Listed below are 18 crystals that contain selenium with their minimum direct gaps, as computed with LDA in GPAW 26.7.0. The crystal structures were relaxed beforehand with PBEsol, a different method from the one used for these values. The mean atomic mass is determined by the formula and requires no calculation.

| crystal | structure | mean atomic mass (u) | minimum direct gap (eV) |
|---|---|---|---|
| Pb3Te2Se | P-3m1 | 159.30 | 0.446 |
| Hg3Pb3Te4Se2 | P3m1 | 157.64 | 0.168 |
| Tl3BiSe3 | R3m | 151.29 | 0.646 |
| Pb4TeSe3 | C2/m | 149.16 | 0.246 |
| CdSe | wurtzite | 95.69 | 0.409 |
| MgCd5TeSe5 | Cm | 92.40 | 0.448 |
| KSe3I | R3m | 80.58 | 0.916 |
| Zr3TiSe8 | Pmm2 | 79.44 | 0.489 |
| Zn4Te2SeS | Cm | 78.47 | 0.287 |
| ZnSe2 | Pa-3 | 74.44 | 0.810 |
| ZnSe | wurtzite | 72.18 | 1.147 |
| Mg3Te2Se | P-3m1 | 67.85 | 1.370 |
| Na2SnSe3 | P-1 | 66.93 | 0.960 |
| ZnAl2Se4 | I-4 | 62.18 | 2.086 |
| Zn8Cd2TeSeS8 | Pm | 60.55 | 0.463 |
| Zn2SeS | R3m | 60.45 | 1.302 |
| Cs2CdSe2O6 | R-3m | 57.47 | 3.776 |
| Mg2Zn2SeS3 | P3m1 | 44.32 | 1.877 |

Cs2CdSe2O6 has the largest minimum direct gap in the table, 3.776 eV. The smallest value, 0.168 eV, belongs to Hg3Pb3Te4Se2. Where the minimum direct gap is larger, the mean atomic mass is mostly lower. Although Tl3BiSe3 has a larger minimum direct gap than Zn4Te2SeS (0.646 eV and 0.287 eV), its mean atomic mass of 151.29 u is higher than the 78.47 u of Zn4Te2SeS. The mean minimum direct gap is 0.287 eV for the 3 crystals that contain lead and 1.132 eV for the rest.